Mean nearest-neighbour distance and formation energy in crystals of space group R3m

The table below lists 12 crystals of space group R3m. For each crystal it gives the mean nearest-neighbour distance and formation energy. All values were calculated with PET-OMat-S in UPET.

| crystal | mean nearest-neighbour distance (Å) | formation energy (eV/atom) |
|---|---|---|
| SrPH | 1.8715 | −0.7702 |
| Hf2Mo2N3 | 2.1800 | −0.6143 |
| Co3Si2SeS | 2.2343 | −0.2061 |
| Ga4InSb3N2 | 2.2866 | 0.1479 |
| Ga7Sb3P4 | 2.4565 | −0.2239 |
| CrAgSe2 | 2.5536 | −0.3586 |
| Cd5Hg3Se4S4 | 2.6205 | −0.4506 |
| PbSnS3 | 2.6439 | −0.3523 |
| Mg2Pb2TeSe3 | 2.7295 | −0.7073 |
| In4Sb3As | 2.7978 | −0.1292 |
| BaMgTeSe | 3.0499 | −1.3725 |
| CdPb4Te4Se | 3.1625 | −0.4076 |

We looked for a connection between the mean nearest-neighbour distance and the formation energy. In this table, none is clearly visible. The formation energy is highest for Ga4InSb3N2. Its value is 0.1479 eV/atom. The formation energy is lowest for BaMgTeSe. Its value is −1.3725 eV/atom.